The following table summarizes the maximum shift of a host atom and defect formation energy of 9 point defects in crystals that contain tellurium, as calculated with VASP at the r2SCAN+D3(BJ) level.

| crystal | crystal structure | defect | max. shift of a host atom (Å) | defect formation energy (eV) |
|---|---|---|---|---|
| PtTeSe | P3m1 | Te-on-Se antisite, cell of 27 atoms | 0.03 | 0.11 |
| TiMoTe2Se2 | P3m1 | Te-on-Se antisite (next to 3 Mo), cell of 24 atoms | 0.05 | 0.52 |
| TiSnTe2S2 | P3m1 | Te-on-S antisite (next to 3 Sn), cell of 24 atoms | 0.09 | 0.73 |
| Sb2Te2Se | Cm | Te-on-Se antisite (6-fold site), cell of 30 atoms | 0.12 | 0.38 |
| ZrHfTe2S2 | Pm | H interstitial, cell of 25 atoms | 0.14 | 0.99 |
| Mo2Te3Se | P2_1/m | Te vacancy (site 3 of 3), cell of 23 atoms | 0.14 | 2.18 |
| HfSiTe | P4/nmm | Te-on-Si antisite, cell of 24 atoms | 0.14 | 0.85 |
| BiSb3Te3Se3 | Cm | Se-on-Sb antisite (next to 3 Se and 3 Te), cell of 30 atoms | 0.38 | 1.38 |
| Hf2TeSe2S | P3m1 | Te interstitial, cell of 25 atoms | 1.39 | 2.73 |

In most cases, the maximum shift of a host atom is larger where the defect formation energy is higher. This tendency does not hold for the Te-on-Se antisite in TiMoTe2Se2 and the Te-on-Se antisite in Sb2Te2Se. Although the Te-on-Se antisite in TiMoTe2Se2 has the higher defect formation energy of the two (0.52 eV against 0.38 eV), its maximum shift of a host atom, 0.05 Å, is smaller than that of the Te-on-Se antisite in Sb2Te2Se, 0.12 Å. The 3 crystals that contain hafnium have a mean maximum shift of a host atom of 0.56 Å, compared with 0.14 Å for the others. Of all entries, the Te interstitial in Hf2TeSe2S shows the largest maximum shift of a host atom (1.39 Å) and the Te-on-Se antisite in PtTeSe the smallest (0.03 Å).

All defects are neutral, and their energies refer to atoms exchanged with the pure elements.